Crystals of space group Cmmm: Young's modulus, Poisson's ratio, formation energy and transverse speed of sound

The table below lists the Young's modulus, Poisson's ratio, formation energy and transverse speed of sound of 14 crystals of space group Cmmm, all calculated with MACE-MPA-0 in MACE.

```
crystal    Young's modulus (GPa)  Poisson's ratio  formation energy (eV/atom)  transverse speed of sound (km/s)
NbWSi4                     403.2           0.2294                      -0.417                               4.6
GaFe5                      199.5           0.3089                      -0.058                               3.1
NaLaZr2O6                  206.8           0.2685                      -3.244                               3.9
Ni5Si3                     191.6           0.3258                      -0.491                               3.2
Co3Cu                      236.5           0.2996                       0.118                               3.2
AgMo                       126.5           0.3847                       0.501                               2.1
GaFe2B2                    256.8           0.2628                      -0.263                               3.7
Pb6Te4SeS                   50.4           0.2825                      -0.442                               1.6
Mg5CuO6                    240.9           0.2443                      -2.451                               4.9
Al3Cu                       78.2           0.3613                      -0.036                               2.7
FeNi2Pt                    219.8           0.3238                      -0.094                               2.6
Bi2O5                       56.2           0.3782                      -0.745                               1.8
AlMo                       194.2           0.3375                      -0.124                               3.3
Mn3Zn2Au                   127.7           0.2933                       0.005                               2.3
```

If you compare two crystals from the table, the one with the higher transverse speed of sound usually also has the higher Young's modulus. The tendency does not hold for Ni5Si3 and FeNi2Pt. The transverse speed of sound of Ni5Si3 is higher, 3.2 km/s compared with 2.6 km/s, but its Young's modulus, 191.6 GPa, is lower than that of FeNi2Pt, 219.8 GPa.